## Crystals of three elements: calculated elastic constant C11, elastic constant C13 and elastic constant C44

For 14 crystals of three elements, the table reports elastic constant C11, elastic constant C13 and elastic constant C44. All entries come from PBE calculations run in Quantum ESPRESSO 7.5.

```
crystal   structure  C11 (GPa)  C13 (GPa)  C44 (GPa)
Rb2IBr       P4/mmm       29.2        3.9        2.9
Cd6Te5Se       P31m       55.1       23.9       11.2
ZnCd2Te3       P3m1       61.9       25.0       13.4
Zn4Te3Se       P3m1       77.8       24.9       18.9
Ge2PbSe3      P-3m1       96.9       36.0       51.9
Li7Au2N3       R-3m      104.4       24.3       22.6
Al2CuRh      P4/mmm      207.9      132.1      100.6
SiPbC2        I-42d      244.8       97.1      144.3
Mg4ZnO5        I4/m      275.3      102.4      128.2
ScGaO3          R32      316.6      117.5       69.2
YAlN2        P4/mmm      356.3       98.8      144.6
Sc2GaN3      I4/mmm      393.1      131.2      152.0
TiSi3C4        P3m1      399.8       74.5       47.7
HfTiN2       P4/mmm      486.7      115.0      137.0
```

Values of elastic constant C11 range from 29.2 GPa for Rb2IBr up to 486.7 GPa for HfTiN2. Sorting by elastic constant C44 shows a tendency: the higher the elastic constant C44, the higher the elastic constant C11, with some departures. For SiPbC2 (elastic constant C44 144.3 GPa, elastic constant C11 244.8 GPa) and TiSi3C4 (elastic constant C44 47.7 GPa, elastic constant C11 399.8 GPa), the tendency fails: the higher elastic constant C44 belongs to SiPbC2, yet its elastic constant C11 is lower.